The table below lists the formation energy and net spin moment per atom of 21 crystals of space group C2/m, all of which were calculated with PBE+U in VASP 6.6.1.

```
crystal      formation energy (eV/atom)  net moment per atom (μB)
CoWPb2O6                         -1.771                     0.000
RbVMo2O8                         -2.270                     0.000
Sr2Zn2CoF10                      -3.161                     0.000
Gd2Ga2Ge5                        -0.403                     0.000
Li3MnFe2O6                       -2.016                     0.000
CsNaNiO2                         -1.208                     0.000
Sr2MnZn2F10                      -3.275                     0.000
K2Ta6VO18                        -3.171                     0.037
Cs2Ti6V2O17                      -3.125                     0.074
Rb2CrW3O12                       -2.250                     0.111
Ti2NiAgF11                       -3.091                     0.133
V4CdO8                           -2.271                     0.154
Rb2V4Ni2O13                      -2.118                     0.190
Ba4FeRe2O12                      -2.686                     0.211
Rb2ZnFe3F12                      -2.760                     0.222
FeSn3O2F10                       -2.533                     0.286
LiV3Zn2O8                        -2.321                     0.286
CoNiW2O8                         -1.893                     0.417
V3CrTl2O8                        -1.971                     0.633
Mn2CrCu3O6                       -1.604                     0.917
Mn4PbO8                          -1.724                     1.231
```

Knowing the net spin moment per atom of a crystal in this table does not give a clear indication of its formation energy. A mean net spin moment per atom of 0.537 μB is found for the 4 crystals that contain manganese, against 0.162 μB for all the others.